# Summary: Young's modulus and volume per atom of crystals that contain titanium

For 7 crystals that contain titanium I computed the Young's modulus and volume per atom with PET-MAD-S 1.6 in UPET. The table gives the results.

| crystal | structure | Young's modulus (GPa) | volume per atom (Å³) |
|---|---|---|---|
| TiMoN2 | Imm2 | 485.08 | 9.8 |
| TiTa5C6 | Cmmm | 382.27 | 11.0 |
| TiPN3 | Amm2 | 203.32 | 12.9 |
| ZrTiSi3Ge | C2 | 196.95 | 15.8 |
| ZrTi3Si3Ge | Pm | 205.16 | 15.9 |
| Zr2Ti3 | Cm | 58.67 | 20.0 |
| MgTiCu2Te4 | I-4 | 30.80 | 28.7 |

The Young's modulus and the volume per atom tend to run against each other: a higher Young's modulus mostly comes with a smaller volume per atom. This does not hold for ZrTi3Si3Ge and TiPN3. With 205.16 GPa against 203.32 GPa, ZrTi3Si3Ge has the higher Young's modulus, yet its volume per atom is larger: 15.9 Å³ against 12.9 Å³. The Young's modulus ranges from 30.80 GPa for MgTiCu2Te4 to 485.08 GPa for TiMoN2.